### Defect formation energy and density of states near the Fermi level across point defects in crystals that contain silicon

The table below lists 12 point defects in crystals that contain silicon with their defect formation energy and density of states near the Fermi level, all calculated with PBEsol in the unnamed code.

```
crystal      crystal structure                                                             defect  defect formation energy (eV)  DOS within 0.4 eV of the Fermi level (states/eV per atom)
SiGeSn2                   P3m1        Ge-on-Si antisite (next to 1 Ge and 3 Sn), cell of 32 atoms                        -0.172                                                       0.15
Ti2CoNi2Si4               P3m1                                Ni-on-Co antisite, cell of 36 atoms                        -0.076                                                       0.29
Ti3NbSi3Ge                  Pm                                   H interstitial, cell of 33 atoms                         0.028                                                       0.55
CoSi2                 fluorite                                Co-on-Si antisite, cell of 24 atoms                         0.302                                                       0.41
HfTiIr2Si4                  Pm                         Si vacancy (site 4 of 4), cell of 31 atoms                         0.415                                                       0.54
Si2GeSnC2                 P3m1                  Ge-on-Si antisite (next to 4 C), cell of 24 atoms                         0.682                                                       0.12
HfTi3Si8                  C222  Ti-on-Si antisite (next to 2 Hf, 9 Si and 3 Ti), cell of 36 atoms                         1.394                                                       0.43
ZrSi2                     Cmcm                                       Zr vacancy, cell of 53 atoms                         1.418                                                       0.22
NiSi                      Pmmn                                       Si vacancy, cell of 31 atoms                         1.482                                                       0.23
Ni3PdSi4                    Pm                  Si-on-Ni antisite (site 3 of 3), cell of 32 atoms                         2.579                                                       0.33
Si5C3                     P3m1                   C-on-Si antisite (site 5 of 5), cell of 32 atoms                         3.042                                                       0.16
Nb2WSi3C6                 P3m1                         Si vacancy (site 1 of 3), cell of 47 atoms                         5.825                                                       0.31
```

In this table, the defect formation energy and the density of states near the Fermi level show no clear relation to each other. We treat the defects as neutral, and we take the pure elements as the reservoir for atoms that are added or removed.